## Crystals of space group P6_3/mmc: calculated net spin moment per atom and density of states near the Fermi level

For 6 crystals of space group P6_3/mmc, the following table gives the net spin moment per atom and density of states near the Fermi level. These values come from calculations with AM05, carried out in SIESTA. It should be kept in mind that the geometries come from a prior relaxation with PBE. The mean atomic mass given in the table is not a result of the calculations but follows directly from the chemical formula.

```
crystal,net moment per atom (μB),DOS within 0.2 eV of the Fermi level (states/eV per atom),mean atomic mass (u)
Ru2Si,0.0,1.4,76.7
VHI,1.0,1.2,59.6
Co3W,0.1,1.0,90.2
MnPtGe,1.2,0.6,107.5
MnGaPt,1.2,0.6,106.6
MnInPt,1.3,0.6,121.6
```

As a tendency, the crystals whose density of states near the Fermi level is higher show a smaller net spin moment per atom, even if a few do not fit. A counterexample is provided by VHI, whose density of states near the Fermi level of 1.2 states/eV per atom is higher than the 1.0 states/eV per atom of Co3W, while its net spin moment per atom (1.0 μB) is nevertheless larger than the 0.1 μB of Co3W. Grouping the table in two, the 3 crystals that contain manganese reach a mean net spin moment per atom of 1.2 μB, and the other crystals one of 0.4 μB. The two ends of the table in net spin moment per atom are MnInPt, with 1.3 μB, and Ru2Si, with 0.0 μB, the former having the largest net spin moment per atom and the latter the smallest net spin moment per atom.